The table below lists the ionisation energy, electron affinity and minimum direct gap of 12 single layers that contain selenium, all calculated with HSE06 in VASP. Structures: relaxed earlier with PBE, then used as they were.

| crystal | ionisation energy (eV) | electron affinity (eV) | minimum direct gap (eV) |
|---|---|---|---|
| Hf2TiSe2S4 | 6.3 | 5.136 | 1.18 |
| Zr2Se3S | 6.3 | 5.016 | 1.25 |
| Zr2TiSe2S4 | 6.3 | 5.144 | 1.26 |
| Hf2TiSeS5 | 6.4 | 5.202 | 1.27 |
| Zr4Se7S | 6.2 | 4.972 | 1.27 |
| InBi3Te3Se3 | 6.1 | 4.719 | 1.57 |
| ZrHf2Se3S3 | 6.3 | 4.856 | 1.62 |
| BiSbTeSe2 | 6.0 | 4.733 | 1.65 |
| WSe2 | 5.5 | 3.486 | 2.01 |
| HfSe2 | 6.1 | 4.777 | 2.29 |
| Sc4Se3S3 | 7.1 | 4.601 | 2.54 |
| P2SeS2 | 6.5 | 3.309 | 3.36 |

Electron affinity and minimum direct gap tend to move in opposite directions here. The crystals with a larger electron affinity mostly show a smaller minimum direct gap. Hf2TiSeS5 and Zr2Se3S go against this. Hf2TiSeS5 has the larger electron affinity of the two (5.202 eV against 5.016 eV), yet its minimum direct gap is larger: 1.27 eV against 1.25 eV. The same thing happens with HfSe2 and InBi3Te3Se3. With 4.777 eV, HfSe2 has the larger electron affinity (against 4.719 eV for InBi3Te3Se3), but its minimum direct gap is larger: 2.29 eV against 1.57 eV. Averaged over the 3 crystals that contain titanium, the minimum direct gap is 1.24 eV. For the rest it is 1.95 eV. The largest minimum direct gap belongs to P2SeS2 (3.36 eV), the smallest to Hf2TiSe2S4 (1.18 eV).